Below are 10 crystals of three elements with their minimum direct gaps. The values come from calculations with optB88-vdW, run in SIESTA. The crystal structures used here were relaxed beforehand with r2SCAN. The mean atomic mass is not a calculated result. It follows from the formula.

```
crystal   structure  minimum direct gap (eV)  mean atomic mass (u)
K2NiCl4      P4/mmm                      0.4                 39.81
Cd5Se2S3         Cm                      0.8                 81.62
TiWO5            Pm                      1.6                 44.53
VGaO4          C2/m                      2.4                 30.78
TaNO           C2/m                      2.4                 70.32
MgZn4S5         R3m                      2.4                 44.61
MgHfO3         P4mm                      2.6                 50.16
NbGaO4         C2/m                      3.8                 37.77
ZrHfO4       I4_1/a                      4.3                 55.62
TaGaO4         C2/m                      4.3                 52.44
```

In this table, the mean atomic mass does not clearly track the minimum direct gap. Crystals that contain oxygen, 7 of them, have a mean minimum direct gap of 3.1 eV. The remaining ones have a mean of 1.2 eV.